## A table of density of states near the Fermi level, substitution energy and change in volume per atom for magnesium-doped crystals

The values in the table are the density of states near the Fermi level, substitution energy and change in volume per atom of 11 magnesium-doped crystals, each calculated with PBEsol in VASP.

| crystal | crystal structure | defect | DOS within 0.4 eV of the Fermi level (states/eV per atom) | substitution energy (eV) | change in volume (%) |
|---|---|---|---|---|---|
| Ni4As3Se5 | R3 | Mg-doped, cell of 24 atoms | 0.464 | 0.182 | 3.960 |
| SnSb | rock salt | Mg-doped, cell of 32 atoms | 0.480 | −0.193 | −0.590 |
| ScCo3B2 | P6/mmm | Mg-doped, cell of 36 atoms | 0.621 | 1.761 | −0.156 |
| SiSn | P3m1 | Mg-doped, cell of 36 atoms | 0.157 | 1.000 | −0.034 |
| LiVO2 | P4/mmm | Mg-doped, cell of 32 atoms | 0.520 | −0.115 | 2.277 |
| TiWC | P3m1 | Mg-doped, cell of 27 atoms | 0.494 | 2.662 | 0.477 |
| TiSi | Cmmm | Mg-doped, cell of 32 atoms | 0.602 | 1.603 | 0.616 |
| In2Au3Pd6Bi | I4/mmm | Mg-doped, cell of 24 atoms | 0.408 | −1.005 | −0.067 |
| TiTa3C4 | P4/mmm | Mg-doped, cell of 32 atoms | 0.273 | 2.908 | 0.521 |
| Ca2LiTl | Heusler | Mg-doped, cell of 32 atoms | 0.599 | 1.225 | 1.384 |
| Ti5Ge3 | P6_3/mcm | Mg-doped, cell of 32 atoms | 0.752 | 1.605 | 0.591 |

Across these crystals, the change in volume per atom and the density of states near the Fermi level appeared to vary independently.